**Crystals that contain nitrogen: effective electron mass and minimum direct gap**

I ran rev-vdW-DF2 calculations in CP2K 2026.2 for 11 crystals that contain nitrogen. The table gives the resulting effective electron mass and minimum direct gap for each of them. I took crystal structures that had already been relaxed with PBE.

```
crystal,structure,electron mass (mₑ),minimum direct gap (eV)
InBN2,P3m1,0.16,0.8
ZnGeN2,Pna2_1,0.17,1.7
Ge3N4,I-43d,0.20,1.6
Sc4InN5,Immm,0.31,0.8
Sc3InN4,P-43m,0.32,2.1
ZnSiN2,Pna2_1,0.33,3.5
Y2InN3,Immm,0.38,1.5
ScInN2,Pna2_1,0.50,2.1
BaNa2MgPNO8,P3,0.57,4.5
HfSi5N8,Pm,0.97,2.9
ZrSi5N8,Pm,1.14,2.6
```

A larger minimum direct gap tends to come with a larger effective electron mass here, although the pattern is not strict. Not every pair fits. The effective electron mass of ZnGeN2 is smaller than that of Sc4InN5 (0.17 mₑ against 0.31 mₑ), although the minimum direct gap of ZnGeN2 is larger (1.7 eV against 0.8 eV).

Sc3InN4 and Y2InN3 likewise go against the trend. I get 2.1 eV and 1.5 eV for the minimum direct gap of Sc3InN4 and Y2InN3, so Sc3InN4 has the larger minimum direct gap. Its effective electron mass, however, is smaller: 0.32 mₑ for Sc3InN4 and 0.38 mₑ for Y2InN3. Of all entries, ZrSi5N8 has the largest effective electron mass, at 1.14 mₑ, and InBN2 the smallest, at 0.16 mₑ.